# Minimum direct gaps of crystals of four elements

For this exercise I calculated the minimum direct gaps of 7 crystals of four elements with HSE06, running the unnamed code, and collected the results in the table below. For the structures themselves I relied on a prior relaxation with r2SCAN+D3(BJ). The mean atomic mass column is taken from the formula, not from the calculations.

```
crystal   structure  minimum direct gap (eV)  mean atomic mass (u)
GaHgSeS       P-6m2                    0.723                    95
GaInTeSe      P-6m2                    1.039                    98
GaTlSeS       P-6m2                    0.644                    96
BiSbTe2S        R3m                    0.470                   124
AlB3AsN3       Pmm2                    1.814                    22
AlB3PN3        Pmm2                    2.584                    17
GaInSeS       P-6m2                    1.617                    74
```

A higher mean atomic mass tends to come with a smaller minimum direct gap here, although the pattern is not strict. Compare GaInTeSe with GaHgSeS: with mean atomic mass values of 98 u and 95 u, the mean atomic mass of GaInTeSe is higher. Its minimum direct gap, however, is larger, at 1.039 eV against 0.723 eV. Among the 4 crystals that contain sulfur, the minimum direct gap averages 0.863 eV. The remaining crystals average 1.812 eV.